# A comparison of mean nearest-neighbour distance, surface energy and work function in films with (100) faces

Calculations with PBE in SIESTA provided the mean nearest-neighbour distance, surface energy and work function of 14 films with (100) faces, which are presented in the following table.

| crystal | crystal structure | film | mean nearest-neighbour distance (Å) | surface energy (J/m²) | work function (eV) |
|---|---|---|---|---|---|
| TaWMo(100) | Fmm2 | 4.7 Å | 2.554 | 3.7 | 3.27 |
| VPt2(100) | Immm | 9.6 Å | 2.577 | 2.4 | 4.47 |
| NiSi(100) | Pnma | 7.8 Å | 2.300 | 2.3 | 4.64 |
| NiIrSi2(100) | Pmn2_1 | 7.0 Å | 2.321 | 2.2 | 4.63 |
| RhIrO4(100) | Cmmm | 9.6 Å | 1.960 | 1.7 | 6.09 |
| NbWO4(100) | Cmmm | 10.6 Å | 1.974 | 1.5 | 4.42 |
| NiPd2RuGe2(100) | P4/nmm | 7.3 Å | 2.486 | 1.4 | 4.40 |
| LiCu3(100) | I4/mmm | 7.3 Å | 2.505 | 1.4 | 3.61 |
| LaIrSi3(100) | I4mm | 6.4 Å | 2.546 | 1.3 | 3.82 |
| SrPd2As2(100) | I4/mmm | 8.9 Å | 2.657 | 0.8 | 3.69 |
| BaNiCuAs2(100) | I-4m2 | 4.2 Å | 2.502 | 0.8 | 4.35 |
| PdF4(100) | I4_1md | 9.9 Å | 1.917 | 0.6 | 8.64 |
| Al3Sn(100) | I4/mmm | 8.5 Å | 2.891 | 0.6 | 4.01 |
| RbHg2(100) | Imma | 8.0 Å | 3.255 | 0.4 | 1.78 |

Crystals with a larger mean nearest-neighbour distance tend to have a smaller work function, although the trend is not without exceptions. An exception is VPt2(100). Its mean nearest-neighbour distance (2.577 Å) is larger than that of LiCu3(100) (2.505 Å), yet its work function, 4.47 eV, is larger than the 3.61 eV of LiCu3(100). Another departure is seen for Al3Sn(100) relative to TaWMo(100), where a larger mean nearest-neighbour distance of 2.891 Å, against 2.554 Å, is accompanied by a work function that is larger (4.01 eV as opposed to 3.27 eV for TaWMo(100)).